# Crystals of space group P6_222: density and lattice parameter a

The following density and lattice parameter a of 6 crystals of space group P6_222 come from calculations I ran in MACE 0.3.16 with MACE-MPA-0+D3(BJ). Unlike the other columns, the mean atomic mass is fixed by the formula.

| crystal | density (g/cm³) | a (Å) | mean atomic mass (u) |
|---|---|---|---|
| WSi2 | 10.131 | 4.5771 | 80 |
| ZnTe | 6.309 | 4.2440 | 96 |
| SnO2 | 3.704 | 5.8781 | 50 |
| GeO2 | 3.505 | 5.3825 | 35 |
| SiO2 | 2.407 | 5.0758 | 20 |
| TiO2 | 2.214 | 5.7206 | 27 |

At the top end of density is WSi2 with 10.131 g/cm³. At the bottom end is TiO2 with 2.214 g/cm³. As a rule, a higher density goes with a higher mean atomic mass in this table, with some exceptions. WSi2 goes against this. Its density is higher than that of ZnTe (10.131 g/cm³ against 6.309 g/cm³), yet its mean atomic mass is lower (80 u against 96 u). I attribute the lower density of ZnTe to the room its atoms take up: the volume per atom is 25.396 Å³ for ZnTe and 13.114 Å³ for WSi2. Density is the mean atomic mass over the volume per atom, so this difference outweighs the heavier atoms of ZnTe. Down the group, the density grows steadily: SiO2 2.407 g/cm³, GeO2 3.505 g/cm³, SnO2 3.704 g/cm³.